This table gives density and volume per atom for 11 crystals of space group I4/mmm. None of these values are measured. They come from LDA calculations carried out in VASP.

| crystal | density (g/cm³) | volume per atom (Å³) |
|---|---|---|
| ThPt2Si2 | 12.922 | 17.43 |
| SrZn2Ag2 | 7.184 | 20.07 |
| Nb2W2Mo | 13.483 | 16.00 |
| Ir3Ru2Si10 | 7.838 | 14.97 |
| Ag2Se | 8.147 | 20.02 |
| Ta3Cu4 | 13.709 | 13.79 |
| Pb3TeS2 | 8.118 | 27.73 |
| Sr4ZrTiMn2O12 | 5.665 | 11.60 |
| Sr2ZrO4 | 5.265 | 14.89 |
| MgZn2O3 | 6.040 | 9.30 |
| SiGe2 | 5.639 | 17.01 |

Pb3TeS2 has the largest volume per atom in the table (27.73 Å³), and MgZn2O3 the smallest (9.30 Å³). For this set of crystals, the volume per atom does not follow the density in any obvious way. Density is the mean atomic mass divided by the volume per atom. With the mass in u and the volume in Å³, multiplying the quotient by 1.6605 gives the density in g/cm³. Compare Ag2Se and Pb3TeS2. Their densities are almost equal, 8.147 g/cm³ and 8.118 g/cm³, while the volume per atom is 20.02 Å³ for Ag2Se and 27.73 Å³ for Pb3TeS2.

The volumes here come from LDA, which usually gives them slightly smaller than measured. The densities are therefore slightly too high.